Results for films with (10-10) faces: work function and density of states near the Fermi level

Listed below are 16 films with (10-10) faces together with their work function and density of states near the Fermi level. These values were obtained from vdW-DF-cx calculations in SIESTA 5.4.2. The geometries were taken from an earlier relaxation with PBEsol.

| crystal | crystal structure | film | work function (eV) | DOS within 0.2 eV of the Fermi level (states/eV per atom) |
|---|---|---|---|---|
| CoCu2Au3Sn6(10-10) | P-3m1 | 3.6 Å | 4.376 | 0.68 |
| ZrTa2C3(10-10) | P-3m1 | 11.0 Å | 4.101 | 0.28 |
| Mn2ZnO6(10-10) | P-31m | 12.4 Å | 6.870 | 0.29 |
| Al3Pt2(10-10) | P-3m1 | 7.3 Å | 4.606 | 0.26 |
| RhPb(10-10) | P6/mmm | 11.4 Å | 3.920 | 0.61 |
| CaLi2(10-10) | P6_3/mmc | 5.3 Å | 1.897 | 0.76 |
| TaSiC2(10-10) | P6_3mc | 13.9 Å | 4.661 | 0.25 |
| CrAg2O2(10-10) | – | 10 Å, Ag at the surface | 4.428 | 0.30 |
| Ni(10-10) | hcp | 6.4 Å | 4.850 | 1.94 |
| CuAu2Sn3(10-10) | P-3m1 | 7.4 Å | 4.181 | 0.55 |
| Zr2HfN3(10-10) | P-3m1 | 5.5 Å | 3.389 | 0.48 |
| TiPdGe(10-10) | P-62m | 3.8 Å | 4.505 | 1.27 |
| TiC(10-10) | P6_3/mmc | 6.2 Å | 3.454 | 0.16 |
| VCrSe2(10-10) | P-3m1 | 6.3 Å | 4.457 | 0.80 |
| In3Ag2(10-10) | P-3m1 | 4.1 Å | 3.779 | 0.68 |
| VMoC2(10-10) | R-3m | 5.2 Å | 4.298 | 0.61 |

Of the crystals in the table, Mn2ZnO6(10-10) has the largest work function, at 6.870 eV, and CaLi2(10-10) has the smallest, at 1.897 eV. The density of states near the Fermi level and the work function of these crystals do not appear to be related in any clear way.